Computed electron affinity and band gap for films that contain tin

We used SIESTA with PBEsol to calculate the electron affinity and band gap of 14 films that contain tin. The table shows the values. We took the structures from earlier relaxations with PBE.

| crystal | crystal structure | film | electron affinity (eV) | band gap (eV) |
|---|---|---|---|---|
| Rb2SnF6(10-10) | P-3m1 | 5.4 Å | 1.7 | 5.09 |
| Sr2HfSnO6(100) | I4/m | 5.8 Å | 2.2 | 2.89 |
| SiGeSn(010) | Cm | 8.4 Å, H-capped | 3.4 | 1.20 |
| Si2GeSn(11-20) | R3m | 8.2 Å, H-capped | 3.4 | 1.12 |
| Sr2TiSnO6(100) | I4/m | 8.5 Å | 3.5 | 2.34 |
| GeSn(110) | zinc blende | 6.6 Å, H-capped | 3.7 | 0.96 |
| Ge2Sn(11-20) | P3m1 | 8.6 Å, H-capped | 3.8 | 0.67 |
| Sn2PbS3(10-10) | P-3m1 | 3.6 Å | 4.0 | 0.46 |
| Si2Ge2SnC(100) | Imm2 | 3.8 Å | 4.1 | 0.81 |
| Ge2SnTe2Se(11-20) | P3m1 | 8.5 Å | 4.1 | 0.74 |
| Si6SnC(11-20) | R3m | 3.8 Å | 4.4 | 0.20 |
| Si2GeSnC2(010) | Cm | 7.0 Å | 4.5 | 0.22 |
| ZnSnN2(11-20) | R3m | 6.8 Å | 4.8 | 0.30 |
| GeSnO4(010) | P2_1/c | 4.7 Å | 6.2 | 1.84 |

Of all entries, Rb2SnF6(10-10) has the largest band gap (5.09 eV). Si6SnC(11-20) has the smallest (0.20 eV). Where the band gap is larger, the electron affinity is usually smaller. For GeSnO4(010) and Ge2Sn(11-20) the order is not as expected. GeSnO4(010) has a larger band gap (1.84 eV against 0.67 eV) and a larger electron affinity (6.2 eV against 3.8 eV). For the 3 crystals that contain oxygen, the mean band gap is 2.36 eV, against 1.07 eV for the rest.